The band gap, lattice parameter a and density given here for 11 crystals of space group Fm-3m that contain bromine are results of r2SCAN calculations carried out with VASP.

| crystal | band gap (eV) | a (Å) | density (g/cm³) |
|---|---|---|---|
| Rb3SbBr6 | 3.16 | 11.98 | 3.3 |
| Cs2AgSbBr6 | 1.11 | 11.23 | 4.6 |
| Rb2AgSbBr6 | 1.07 | 11.17 | 4.2 |
| Cs2CdHgBr6 | 0.15 | 11.16 | 5.1 |
| K2AgSbBr6 | 1.05 | 11.13 | 3.8 |
| Na2AgSbBr6 | 1.02 | 11.08 | 3.7 |
| Li2AgSbBr6 | 1.01 | 11.07 | 3.5 |
| Cs2WBr6 | 0.00 | 10.77 | 4.9 |
| K2TaBr6 | 0.00 | 10.48 | 4.3 |
| Na2TaBr6 | 0.00 | 10.32 | 4.3 |
| Cs2TeBrF6 | 0.00 | 9.96 | 4.0 |

Along Li2AgSbBr6 1.01 eV, Na2AgSbBr6 1.02 eV, K2AgSbBr6 1.05 eV, Rb2AgSbBr6 1.07 eV, Cs2AgSbBr6 1.11 eV, where only one element changes down a group, the band gap increases at every step. A tendency is seen for the band gap to be larger in crystals whose lattice parameter a is larger. An exception is Cs2CdHgBr6: its lattice parameter a is larger than that of Na2AgSbBr6 (11.16 Å against 11.08 Å), yet its band gap is smaller (0.15 eV against 1.02 eV). Crystals that contain antimony, 6 in number, have a mean band gap of 1.40 eV. For the others the mean is 0.03 eV.